**Band gap and volume per atom of crystals of space group Fm-3m, calculated values**

The table below gives the band gap and volume per atom of 6 crystals of space group Fm-3m, as calculated with r2SCAN+SOC in the unnamed code. The mean atomic mass is not a result of the calculations. It follows directly from the chemical formula.

| crystal | band gap (eV) | volume per atom (Å³) | mean atomic mass (u) |
|---|---|---|---|
| Sr2ZrSnO6 | 5.0 | 13.80 | 48.1 |
| Al7Pt | 0.0 | 15.29 | 48.0 |
| Nb3W | 0.0 | 17.34 | 115.6 |
| Sr2HfSnO6 | 4.9 | 13.65 | 56.8 |
| Ca6PbBiN2 | 0.0 | 23.36 | 68.5 |
| Sr2TiSnO6 | 3.6 | 12.65 | 43.8 |

Taken as a whole, the table shows a smaller volume per atom for crystals whose band gap is larger. The tendency does not hold for Sr2ZrSnO6 and Sr2TiSnO6. With a band gap of 5.0 eV, Sr2ZrSnO6 lies above Sr2TiSnO6 at 3.6 eV, yet the volume per atom of Sr2ZrSnO6 is larger, with 13.80 Å³ against 12.65 Å³.